For 14 crystals that contain europium, the formation energy and mean nearest-neighbour distance were calculated with PET-OMat-S using UPET, and the results are collected below.

| crystal | structure | formation energy (eV/atom) | mean nearest-neighbour distance (Å) |
|---|---|---|---|
| Eu2InHg | Heusler | -0.5311 | 3.413 |
| Eu4HgSnS6 | P-3m1 | -1.4926 | 2.910 |
| EuPt3 | Fm-3m | -0.3596 | 2.904 |
| CaEuAl8 | Cmmm | -0.2468 | 2.754 |
| EuGa4 | I4/mmm | -0.4536 | 2.726 |
| EuAlGa3 | I4mm | -0.4238 | 2.726 |
| EuPd2As2 | P4/mmm | -0.7808 | 2.714 |
| Eu2MnCrAs4 | Imm2 | -0.6842 | 2.696 |
| EuPtGe3 | I4mm | -0.6622 | 2.650 |
| EuGaNi2Si | I4mm | -0.5813 | 2.491 |
| EuSi6 | Cmcm | -0.0988 | 2.489 |
| EuGeP2 | P3m1 | -0.2729 | 2.460 |
| EuCo2Si2 | I4/mmm | -0.6616 | 2.442 |
| EuSnN2 | P3m1 | -0.3610 | 2.171 |

Compared across the table, mean nearest-neighbour distance and formation energy follow no evident pattern.